**Comparing maximum lasting d-shell moment, quasiparticle mass enhancement and maximum instantaneous d-shell moment across crystals of two elements**

This table lists the maximum lasting d-shell moment, quasiparticle mass enhancement and maximum instantaneous d-shell moment of 13 crystals of two elements. The values were calculated with PBEsol+DMFT in w2dynamics 1.1.5 on the bands of Quantum ESPRESSO 7.5. These calculations start from structures that had already been relaxed with r2SCAN. The DMFT results are for the paramagnetic state at 600 K.

```
crystal             max. lasting moment of a d shell (μB)  mass enhancement  max. instantaneous moment of a d shell (μB)
Ni3Pd (Cu3Au type)                                   0.45              2.74                                         1.05
GaNi3 (Cu3Au type)                                   0.17              1.72                                         1.01
Pd3Ru (Cu3Au type)                                   0.95              1.66                                         1.85
TaCo3 (Cu3Au type)                                   0.22              1.48                                         1.44
V3Ni (Pm-3n)                                         0.30              1.38                                         1.90
Ti3Sn (Cu3Au type)                                   0.37              1.35                                         1.70
V7Rh (Im-3m)                                         0.26              1.31                                         1.90
Nb3Al (Pm-3n)                                        0.19              1.14                                         1.74
IrRu (R-3m)                                          0.12              1.13                                         1.59
Al3Ni2 (P-3m1)                                       0.02              1.10                                         0.94
GaRh (CsCl type)                                     0.05              1.09                                         1.17
AlPd3 (Cu3Au type)                                   0.04              1.07                                         0.70
RuSi (CsCl type)                                     0.00              1.06                                         1.40
```

Crystals with a larger quasiparticle mass enhancement tend to have a larger maximum lasting d-shell moment as well. This is a general trend and not a strict rule. Comparing GaNi3 and Ti3Sn shows an exception. The quasiparticle mass enhancement is larger for GaNi3 (1.72) than for Ti3Sn (1.35). The maximum lasting d-shell moment, however, is smaller for GaNi3 (0.17 μB) than for Ti3Sn (0.37 μB). A mean quasiparticle mass enhancement of 1.82 is found for the 3 crystals that contain palladium. The remaining crystals give a mean of 1.28.